The following table gives elastic constant C13 and shear modulus for 18 crystals of two elements. The values were obtained from PBEsol calculations performed with Quantum ESPRESSO 7.5.

```
crystal,C13 (GPa),shear modulus (GPa)
Na3P (P6_3/mmc),6.83,15.2
ScZn2 (I4/mmm),72.98,47.7
B2Te5 (I4/m),10.95,25.2
NbMo3 (P4/mmm),154.03,112.2
ZnTe (P6_422),42.53,28.8
WO2 (rutile),173.63,155.8
Ta2C (CdI2 type),149.95,150.8
TiMo2 (CdI2 type),180.17,72.7
TiAl (NiAs type),76.42,44.3
TaP (WC type),170.44,134.0
TiN (NiAs type),132.00,157.1
HgSe (wurtzite),36.44,13.8
CO2 (I-42d),122.29,127.0
SiSn2 (I4_1/amd),41.70,36.2
AlCu (WC type),83.72,53.7
NiRu2 (P6_3/mmc),178.43,137.1
MgTe (wurtzite),26.21,11.2
BaO2 (I4/mmm),36.77,39.2
```

Among the crystals listed, TiMo2 has the highest elastic constant C13 (180.17 GPa) and Na3P the lowest (6.83 GPa). In general, the shear modulus is higher where the elastic constant C13 is higher, although the trend is not strict. TiMo2 and TiN run against this tendency. The elastic constant C13 of TiMo2 is higher (180.17 GPa against 132.00 GPa), yet its shear modulus is lower (72.7 GPa against 157.1 GPa).